For 9 films with (10-10) faces, the surface energy and mean nearest-neighbour distance below were computed with PBEsol using SIESTA 5.4.2.

\begin{tabular}{lrrrr}
\hline
crystal & crystal structure & film & surface energy (J/m²) & mean nearest-neighbour distance (Å) \\
\hline
AlP(10-10) & wurtzite & 13.5 Å & 0.90 & 2.348 \\
InAlN2(10-10) & R-3m & 5.4 Å & 2.10 & 1.968 \\
GeSn(10-10) & NiAs type & 6.7 Å & 0.58 & 2.867 \\
CoCuSn2(10-10) & P-3m1 & 10.3 Å & 1.41 & 2.526 \\
HfN(10-10) & NiAs type & 5.5 Å & 2.45 & 2.164 \\
Mg2ZnO3(10-10) & P-3m1 & 10.4 Å & 3.00 & 2.003 \\
GaAs(10-10) & wurtzite & 13.7 Å & 0.62 & 2.446 \\
CuSe(10-10) & NiAs type & 6.7 Å & 0.66 & 2.504 \\
ZrN(10-10) & NiAs type & 5.5 Å & 1.78 & 2.194 \\
\hline
\end{tabular}

The mean nearest-neighbour distance is largest for GeSn(10-10), at 2.867 Å, and smallest for InAlN2(10-10), at 1.968 Å. Broadly, mean nearest-neighbour distance and surface energy run opposite, so a larger mean nearest-neighbour distance usually means a lower surface energy. The trend fails for CoCuSn2(10-10) against GaAs(10-10). With the larger mean nearest-neighbour distance (2.526 Å against 2.446 Å), CoCuSn2(10-10) has the higher surface energy (1.41 J/m² against 0.62 J/m²).